This table gives calculated values of the lattice parameter a and density for 9 crystals of the Cu3Au type. All calculations were carried out with r2SCAN in VASP 6.6.1.

| crystal | a (Å) | density (g/cm³) |
|---|---|---|
| RhIr3 | 3.839 | 19.9 |
| Rh3Ir | 3.816 | 15.0 |
| YAu3 | 4.327 | 13.9 |
| LuPd3 | 4.057 | 12.3 |
| MgHg3 | 4.478 | 11.6 |
| LaTl3 | 4.860 | 10.9 |
| AcLa3 | 5.394 | 6.8 |
| Ti3Al | 4.042 | 4.3 |
| Ca3Pb | 5.047 | 4.2 |

As the lattice parameter a becomes larger, the density mostly becomes lower, with some exceptions. Compare MgHg3 with Ti3Al: MgHg3 has the larger lattice parameter a (4.478 Å against 4.042 Å) but the higher density (11.6 g/cm³ against 4.3 g/cm³). The lattice parameter a hardly distinguishes LuPd3 from Ti3Al, with 4.057 Å against 4.042 Å. The density, by contrast, is 12.3 g/cm³ for LuPd3 and 4.3 g/cm³ for Ti3Al. AcLa3 has the largest lattice parameter a in the table, at 5.394 Å, whereas the smallest lattice parameter a belongs to Rh3Ir, at 3.816 Å.